Below, the linear thermal expansion coefficient at 300 K, refractive index and lattice thermal conductivity at 300 K are listed for 7 crystals that contain nitrogen. These values were obtained from calculations with PBEsol in VASP.

| crystal | linear thermal expansion at 300 K (×10⁻⁶/K) | long-wavelength refractive index | lattice thermal conductivity at 300 K (W/(m K)) |
|---|---|---|---|
| BNO4 (I-4) | 6 | 1.8 | 71 |
| MgGeN2 (I-42d) | 4 | 2.3 | 60 |
| YAlN2 (P3m1) | 5 | 2.5 | 23 |
| B3PN2 (I-4m2) | 3 | 2.8 | 198 |
| Al6P5N (P31m) | 3 | 2.9 | 43 |
| Sc2AlInN4 (R-3m) | 9 | 2.9 | 9 |
| Sc2GaN3 (P-3m1) | 9 | 3.1 | 11 |

Where the linear thermal expansion coefficient at 300 K is larger, the lattice thermal conductivity at 300 K is mostly lower. An exception is seen with BNO4 and Al6P5N: BNO4 has the larger linear thermal expansion coefficient at 300 K (6 ×10⁻⁶/K against 3 ×10⁻⁶/K), yet its lattice thermal conductivity at 300 K (71 W/(m K)) is higher than that of Al6P5N (43 W/(m K)).